This page collects 14 crystals that contain calcium together with their Debye temperatures, which we calculated with PET-OMAD-S using UPET. Note on the columns: the mean atomic mass follows from the formula alone and does not depend on the calculations.

| crystal | structure | elastic Debye temperature (K) | mean atomic mass (u) |
|---|---|---|---|
| CaAl2C2 | P-3m1 | 823.74 | 23.6 |
| SrCaSi4 | P2/c | 409.85 | 40.0 |
| Ca2AlSb | Amm2 | 283.72 | 57.2 |
| Ca2MgPd2 | Immm | 276.14 | 63.5 |
| SrCaRu4P4 | Cmmm | 403.69 | 65.6 |
| CaRh2Ge2 | I4/mmm | 340.68 | 78.2 |
| CaAg3 | Cu3Au type | 127.69 | 90.9 |
| SrCaTe2 | P4/mmm | 226.66 | 95.7 |
| CaI2 | Pnnm | 129.45 | 98.0 |
| CaMg2Bi2 | P-3m1 | 218.13 | 101.3 |
| Ba2CaBiN | P4/mmm | 238.71 | 107.5 |
| CaPb | P4/mmm | 173.06 | 123.6 |
| BaCaPd4Bi4 | I4/mmm | 153.78 | 143.9 |
| Sr3CaPb12 | Im-3m | 136.54 | 174.3 |

CaAl2C2 shows the highest Debye temperature in this set, 823.74 K, and CaAg3 the lowest, 127.69 K. Crystals with a higher Debye temperature mostly have a lower mean atomic mass, although the trend is not strict. The tendency does not hold for Ba2CaBiN and CaAg3. Although the Debye temperature of Ba2CaBiN is higher (238.71 K against 127.69 K), its mean atomic mass is higher than that of CaAg3 (107.5 u against 90.9 u).